# Lattice parameter c, Young's modulus and elastic constant C44 for crystals with the rutile structure

For each of 7 crystals with the rutile structure, the lattice parameter c, Young's modulus and elastic constant C44 were calculated using r2SCAN as implemented in VASP, and the results are collected in the following table.

| crystal | c (Å) | Young's modulus (GPa) | C44 (GPa) |
|---|---|---|---|
| IrO2 | 3.1783 | 280.85 | 113.5 |
| NbO2 | 2.9215 | 280.05 | 97.2 |
| SnO2 | 3.2079 | 258.78 | 100.9 |
| VO2 | 2.8362 | 315.95 | 131.4 |
| RuO2 | 3.1122 | 277.58 | 121.8 |
| WO2 | 2.6840 | 410.64 | 157.6 |
| MgF2 | 3.0353 | 145.57 | 58.8 |

The values of elastic constant C44 span the interval between 58.8 GPa, for MgF2, and 157.6 GPa, for WO2. In most cases, a crystal whose Young's modulus is higher also has an elastic constant C44 that is higher. A comparison of IrO2 and RuO2 runs against this tendency. IrO2 has the higher Young's modulus of the two (280.85 GPa against 277.58 GPa), while its elastic constant C44 (113.5 GPa) is lower than that of RuO2 (121.8 GPa).